Table contents: minimum direct gaps of 10 crystals of three elements, from AM05 calculations performed with Quantum ESPRESSO 7.5. The calculations used structures relaxed at the PBE level. The mean atomic mass is not a calculated quantity. It follows directly from the chemical formula.

```
crystal,structure,minimum direct gap (eV),mean atomic mass (u)
LuTaO4,P-4m2,2.82,70.0
ZrTi3O8,P1,2.61,30.2
BiVO4,I4_1/a,2.25,54.0
ScNbO4,P-4m2,2.10,33.6
LuNbO4,P-4m2,2.06,55.3
KBiO2,R-3m,1.67,70.0
BiFeO3,R3c,1.08,62.6
Zn4CdTe5,I-4m2,0.90,101.2
Zn5Te3Se2,I-4m2,0.85,86.8
Ru4Si3Ge,P2_1,0.25,70.1
```

In most cases the minimum direct gap is smaller where the mean atomic mass is higher. Compared with ScNbO4, LuTaO4 has a higher mean atomic mass (70.0 u against 33.6 u), while its minimum direct gap is larger (2.82 eV against 2.10 eV).